Below are 12 crystals of space group R3m with their density of states near the Fermi level and density. All values are calculated, with PBEsol in GPAW.

| crystal | DOS within 0.2 eV of the Fermi level (states/eV per atom) | density (g/cm³) |
|---|---|---|
| GaInSbAs | 0.11 | 5.5 |
| NbSiC2 | 0.46 | 5.0 |
| BiTe3 | 0.68 | 7.9 |
| GePb2C | 0.25 | 8.4 |
| SrAg4BiAs | 0.18 | 8.7 |
| HfMoSiN | 0.76 | 9.6 |
| Li2Ga2CdSn | 0.35 | 5.2 |
| InAuSeS | 0.46 | 8.6 |
| K2Ga3Cd3 | 0.37 | 5.6 |
| ZnCoSi2As2 | 0.45 | 5.7 |
| HfVWC2 | 0.32 | 12.2 |
| Si3Pb | 0.11 | 5.0 |

In these data the density shows no clear dependence on the density of states near the Fermi level.